Crystals that contain oxygen, calculated band gap, density, volume per atom and formation energy

The table below lists the band gap, density, volume per atom and formation energy of 16 crystals that contain oxygen, calculated with r2SCAN in the unnamed plane-wave code.

| crystal | structure | band gap (eV) | density (g/cm³) | volume per atom (Å³) | formation energy (eV/atom) |
|---|---|---|---|---|---|
| BaZrO3 | I4/mcm | 3.743 | 6.18 | 14.9 | -3.600 |
| SrCaHf2O6 | P4/mmm | 4.334 | 6.99 | 13.8 | -3.545 |
| SrCaZr2O6 | P4/mmm | 3.900 | 4.79 | 14.1 | -3.473 |
| Ba3Ti2TaO9 | P4/mmm | 0.000 | 7.00 | 13.2 | -3.357 |
| LaTaO4 | Pmn2_1 | 4.353 | 4.37 | 24.3 | -3.269 |
| SrHf2PbO6 | P4mm | 3.673 | 8.79 | 14.1 | -3.176 |
| BaSrTa2O6 | P4/mmm | 0.000 | 8.46 | 13.4 | -3.133 |
| BaZr2SnO6 | I-42m | 3.037 | 6.18 | 14.4 | -3.057 |
| Mg2TiGeO6 | R3 | 3.760 | 4.42 | 10.0 | -2.768 |
| Ta3NbO8 | Cm | 0.000 | 8.13 | 13.0 | -2.730 |
| Ba2SbPO6 | Fm-3m | 2.198 | 6.59 | 13.2 | -2.258 |
| LiMn2O4 | spinel | 0.000 | 4.58 | 9.4 | -2.132 |
| TiSiN2O | Cc | 2.839 | 2.84 | 14.0 | -1.893 |
| ReMoO6 | P4/mmm | 0.000 | 5.87 | 13.4 | -1.889 |
| AlGaO3 | cubic perovskite | 0.000 | 5.05 | 9.5 | -1.688 |
| SrAgO2 | P4/mmm | 0.000 | 6.38 | 14.8 | -1.666 |

BaZrO3 and Mg2TiGeO6 have nearly the same band gap (3.743 eV and 3.760 eV), but clearly different formation energy: -3.600 eV/atom against -2.768 eV/atom. In most cases, the crystal with the larger band gap has the lower formation energy. Compare Mg2TiGeO6 and Ba3Ti2TaO9: Mg2TiGeO6 has a larger band gap, 3.760 eV against 0.000 eV, and still its formation energy of -2.768 eV/atom is higher than the -3.357 eV/atom of Ba3Ti2TaO9.